What follows is a table of maximum atomic spin moment, density of states near the Fermi level and work function for 8 films that contain nickel, computed with PBEsol in the unnamed code.

| crystal | crystal structure | film | max. spin moment of an atom (μB) | DOS within 0.2 eV of the Fermi level (states/eV per atom) | work function (eV) |
|---|---|---|---|---|---|
| FeCo2Ni3(110) | P4mm | 3.5 Å | 2.9 | 1.38 | 4.842 |
| Fe3CoNi3(100) | Imm2 | 6.2 Å | 2.9 | 1.17 | 4.413 |
| Fe5CoNi4(110) | P2/m | 4.3 Å | 2.8 | 1.09 | 4.623 |
| FeCoNi(010) | Imm2 | 7.0 Å | 2.8 | 1.18 | 4.753 |
| Fe3Co4Ni6Cu2(100) | – | 11 Å, Cu at the surface | 2.7 | 0.99 | 4.890 |
| Ba3Ni3Cl4F14(11-20) | – | 11 Å, Cl at the surface | 0.8 | 0.32 | 5.908 |
| AlNi3(311) | Cu3Au type | 6.4 Å | 0.4 | 1.07 | 4.592 |
| Th2Co3NiAs4(100) | – | 8 Å, Ni at the surface | 0.3 | 0.67 | 4.142 |

Crystals with a higher density of states near the Fermi level mostly have a larger maximum atomic spin moment as well, though not in every case. Not every crystal follows the trend. For FeCoNi(010) the density of states near the Fermi level is 1.18 states/eV per atom, higher than the 1.17 states/eV per atom of Fe3CoNi3(100), and still its maximum atomic spin moment (2.8 μB) is smaller than that of Fe3CoNi3(100) (2.9 μB). Take Fe5CoNi4(110) and AlNi3(311): almost equal in density of states near the Fermi level, at 1.09 states/eV per atom and 1.07 states/eV per atom, but clearly apart in maximum atomic spin moment, at 2.8 μB and 0.4 μB. Splitting the table, the 5 crystals that contain iron average 2.8 μB in maximum atomic spin moment, and the others 0.5 μB.